With Quantum ESPRESSO, the defect formation energy and maximum shift of a host atom were computed at the LDA level for 6 point defects in crystals that contain phosphorus, which are collected in the following table.

| crystal | crystal structure | defect | defect formation energy (eV) | max. shift of a host atom (Å) |
|---|---|---|---|---|
| KSc3VP4 | P-43m | V vacancy, cell of 35 atoms | 1.352 | 0.171 |
| In4As3P | Pmm2 | F interstitial, cell of 33 atoms | -2.484 | 0.198 |
| GaP | R-3m | Ga interstitial, cell of 29 atoms | 2.683 | 0.208 |
| Ga2AsP | P-4m2 | P vacancy, cell of 31 atoms | 3.522 | 0.247 |
| Ga4P3N | Amm2 | N vacancy, cell of 31 atoms | 2.280 | 0.370 |
| Al2Ga2PN3 | Pmm2 | Al vacancy (next to 2 N), cell of 31 atoms | 3.135 | 0.503 |

Crystals with a higher defect formation energy tend to have a larger maximum shift of a host atom as well. Against this tendency, the maximum shift of a host atom of the V vacancy in KSc3VP4 (0.171 Å) is smaller than that of the F interstitial in In4As3P (0.198 Å), even though the defect formation energy of the V vacancy in KSc3VP4 (1.352 eV) is higher than that of the F interstitial in In4As3P (-2.484 eV). The highest defect formation energy in the table is found for the P vacancy in Ga2AsP (3.522 eV), the lowest for the F interstitial in In4As3P (-2.484 eV).